Table of maximum shift of a host atom, outward shift of the neighbours and defect formation energy for point defects in crystals that contain silicon

The table below holds the maximum shift of a host atom, outward shift of the neighbours and defect formation energy for 11 point defects in crystals that contain silicon. All values are computed with MACE-MPA-0 in MACE.

| crystal | crystal structure | defect | max. shift of a host atom (Å) | mean outward shift of neighbours (Å) | defect formation energy (eV) |
|---|---|---|---|---|---|
| Co4SiGe | Pmc2_1 | Ge-on-Co antisite (next to 8 Co, 2 Ge and 3 Si), cell of 24 atoms | 0.32 | 0.04 | 1.41 |
| HfTi3Ni4Si4 | P-43m | Ni-on-Ti antisite, cell of 24 atoms | 0.05 | 0.01 | 2.23 |
| SiGe2SnO8 | P2 | Si-on-Ge antisite (site 1 of 2), cell of 24 atoms | 0.10 | -0.08 | -2.66 |
| Si9Ge3N16 | P1 | Ge-on-Si antisite (site 4 of 9), cell of 28 atoms | 0.09 | 0.08 | 2.55 |
| SiC | wurtzite | Si vacancy, cell of 47 atoms | 0.21 | 0.20 | 5.34 |
| Si3Ge3N8 | Cc | Ge vacancy (site 1 of 3), cell of 27 atoms | 1.00 | 0.26 | 6.42 |
| W3MoSi8 | P2/m | W vacancy (site 1 of 2), cell of 23 atoms | 0.06 | -0.04 | 3.01 |
| Cd4SiGeO8 | P2/m | Si-on-Cd antisite (site 1 of 2), cell of 28 atoms | 0.80 | -0.23 | -1.28 |
| Co3NiSi8 | Cmmm | Co-on-Si antisite (next to 4 Co), cell of 24 atoms | 0.07 | 0.05 | 0.96 |
| SnSiO4 | Cmmm | O vacancy (next to 2 Si), +1.5% biaxial strain in the (001) plane, cell of 23 atoms | 0.88 | 0.16 | 3.63 |
| Si3Sn | P-4m2 | Si-on-Sn antisite, cell of 32 atoms | 0.18 | -0.18 | 0.21 |

Crystals with a larger outward shift of the neighbours mostly have a higher defect formation energy as well. Against this tendency, the defect formation energy of the Co-on-Si antisite in Co3NiSi8 (0.96 eV) is lower than that of the W vacancy in W3MoSi8 (3.01 eV), although the Co-on-Si antisite in Co3NiSi8 has a larger outward shift of the neighbours (0.05 Å against -0.04 Å). In this table the Ge vacancy in Si3Ge3N8 reaches the largest outward shift of the neighbours, 0.26 Å, while the Si-on-Cd antisite in Cd4SiGeO8 has the smallest outward shift of the neighbours, -0.23 Å. I treat every defect as neutral, and the energies are given for exchange of atoms with the pure elements.